### Calculated change in volume per atom and distance to the site's neighbours of antimony-doped crystals

This table collects change in volume per atom and distance to the site's neighbours for 12 antimony-doped crystals, each calculated with PET-OMAD-S in UPET.

```
crystal	crystal structure	defect	change in volume (%)	mean distance to neighbours (Å)
Si3C	R3m	Sb-doped, cell of 28 atoms	7.55	2.549
SiC	P3m1	Sb-doped, cell of 40 atoms	2.30	2.054
Nb8N5	Cmmm	Sb-doped, cell of 26 atoms	2.24	2.339
SiGe2	P3m1	Sb-doped, cell of 36 atoms	2.02	2.637
Ga2AsN	R3m	Sb-doped, cell of 28 atoms	2.00	2.512
Si2GeC	P-4m2	Sb-doped, cell of 32 atoms	1.92	2.471
Si7Ge	R3	Sb-doped, cell of 32 atoms	1.41	2.613
In5As4P	R3m	Sb-doped, cell of 30 atoms	1.39	2.768
V6OsGe	Pm-3	Sb-doped, cell of 32 atoms	1.30	2.715
PtSn2	fluorite	Sb-doped, cell of 24 atoms	0.46	2.816
TaPbS2	P6_3/mmc	Sb-doped, cell of 32 atoms	-0.49	2.847
Sn3TeSe2	P-3m1	Sb-doped, cell of 24 atoms	-1.17	3.038
```

At the top of the range in change in volume per atom stands Sb-doped Si3C with 7.55 %. At the bottom stands Sb-doped Sn3TeSe2 with −1.17 %. As a rule, the entries with a larger distance to the site's neighbours are those with a smaller change in volume per atom.

Sb-doped Si3C and Sb-doped Nb8N5 go against this: Sb-doped Si3C has the larger distance to the site's neighbours of the two (2.549 Å against 2.339 Å), yet its change in volume per atom is larger, 7.55 % against 2.24 %. Similar distances to the site's neighbours (2.549 Å for Sb-doped Si3C, 2.512 Å for Sb-doped Ga2AsN) do not bring similar changes in volume per atom here: 7.55 % against 2.00 %.